## Computed ionisation energy and electron affinity for a set of films that contain silicon

Calculations with PBE in CP2K 2026.2 provided the ionisation energy and electron affinity of 18 films that contain silicon, which are presented in the following table.

```json
[
  {"crystal": "K2SiF6(110)", "crystal structure": "Fm-3m", "film": "5.8 Å", "ionisation energy (eV)": 8.313, "electron affinity (eV)": 1.586},
  {"crystal": "MgSiO3(100)", "crystal structure": "C2/m", "film": "18.8 Å", "ionisation energy (eV)": 7.899, "electron affinity (eV)": 3.539},
  {"crystal": "ZrSiO4(001)", "crystal structure": "I4_1/a", "film": "10.6 Å", "ionisation energy (eV)": 7.516, "electron affinity (eV)": 3.563},
  {"crystal": "SiS2(110)", "crystal structure": "–", "film": "14 Å, S at the surface", "ionisation energy (eV)": 6.768, "electron affinity (eV)": 4.289},
  {"crystal": "Si7Te2S12(110)", "crystal structure": "–", "film": "14 Å, Te at the surface", "ionisation energy (eV)": 5.724, "electron affinity (eV)": 4.071},
  {"crystal": "MgSiAs2(010)", "crystal structure": "Pna2_1", "film": "12.6 Å", "ionisation energy (eV)": 5.449, "electron affinity (eV)": 4.034},
  {"crystal": "HfSiO4(110)", "crystal structure": "F-43m", "film": "11.7 Å", "ionisation energy (eV)": 5.430, "electron affinity (eV)": 4.664},
  {"crystal": "CdSiN2(11-20)", "crystal structure": "R3m", "film": "4.8 Å", "ionisation energy (eV)": 5.119, "electron affinity (eV)": 4.649},
  {"crystal": "MgSiN2(11-20)", "crystal structure": "P3m1", "film": "6.2 Å", "ionisation energy (eV)": 5.096, "electron affinity (eV)": 3.266},
  {"crystal": "SiGe2Sn(11-20)", "crystal structure": "R3m", "film": "6.2 Å, H-capped", "ionisation energy (eV)": 4.786, "electron affinity (eV)": 3.546},
  {"crystal": "Si5Ge(100)", "crystal structure": "Imm2", "film": "5.8 Å, H-capped", "ionisation energy (eV)": 4.704, "electron affinity (eV)": 3.171},
  {"crystal": "SiGe6C(11-20)", "crystal structure": "P3m1", "film": "7.7 Å", "ionisation energy (eV)": 4.439, "electron affinity (eV)": 4.416},
  {"crystal": "SiGeSn3C3(11-20)", "crystal structure": "R3m", "film": "3.6 Å", "ionisation energy (eV)": 4.311, "electron affinity (eV)": 4.290},
  {"crystal": "Si3Ge(010)", "crystal structure": "Cc", "film": "10.1 Å, H-capped", "ionisation energy (eV)": 4.229, "electron affinity (eV)": 3.932},
  {"crystal": "SiGe(100)", "crystal structure": "Pmma", "film": "15.8 Å, H-capped", "ionisation energy (eV)": 4.168, "electron affinity (eV)": 3.341},
  {"crystal": "SiSn(010)", "crystal structure": "Amm2", "film": "10.7 Å, H-capped", "ionisation energy (eV)": 3.986, "electron affinity (eV)": 3.850},
  {"crystal": "Si3Pb2C5(100)", "crystal structure": "C2", "film": "7.5 Å", "ionisation energy (eV)": 3.682, "electron affinity (eV)": 3.335},
  {"crystal": "CaSiGe(11-20)", "crystal structure": "R3m", "film": "9.8 Å", "ionisation energy (eV)": 3.320, "electron affinity (eV)": 3.243}
]
```

No consistent tendency in the ionisation energy can be read from the electron affinity for this set of crystals. Although ZrSiO4(001) and SiGe2Sn(11-20) are close in electron affinity, at 3.563 eV and 3.546 eV, their ionisation energy differs markedly, being 7.516 eV and 4.786 eV respectively.